# Bulk modulus, Young's modulus, Debye temperature and volume per atom of crystals that contain sulfur

Each row gives one of 6 crystals that contain sulfur. The columns hold the bulk modulus, Young's modulus, Debye temperature and volume per atom, as calculated with PBEsol in VASP 6.6.1.

\begin{tabular}{lrrrrr}
\hline
crystal & structure & bulk modulus (GPa) & Young's modulus (GPa) & elastic Debye temperature (K) & volume per atom (Å³) \\
\hline
AlS & Pnnm & 30.1 & 40.4 & 317 & 22.57 \\
Ba2Se3S & P1 & 36.5 & 34.7 & 174 & 31.06 \\
GaHgSbS & R3m & 52.8 & 62.6 & 213 & 27.04 \\
MgS2 & C2/m & 61.6 & 34.5 & 279 & 20.23 \\
MgS & NiAs type & 78.2 & 116.2 & 530 & 17.44 \\
GdS & rock salt & 94.0 & 135.7 & 322 & 21.06 \\
\hline
\end{tabular}

The bulk modulus ranges from 30.1 GPa for AlS to 94.0 GPa for GdS. A higher bulk modulus usually goes with a smaller volume per atom here. This is a tendency, not a strict rule. Ba2Se3S has a higher bulk modulus than AlS, at 36.5 GPa against 30.1 GPa. Yet its volume per atom is larger, at 31.06 Å³ against 22.57 Å³.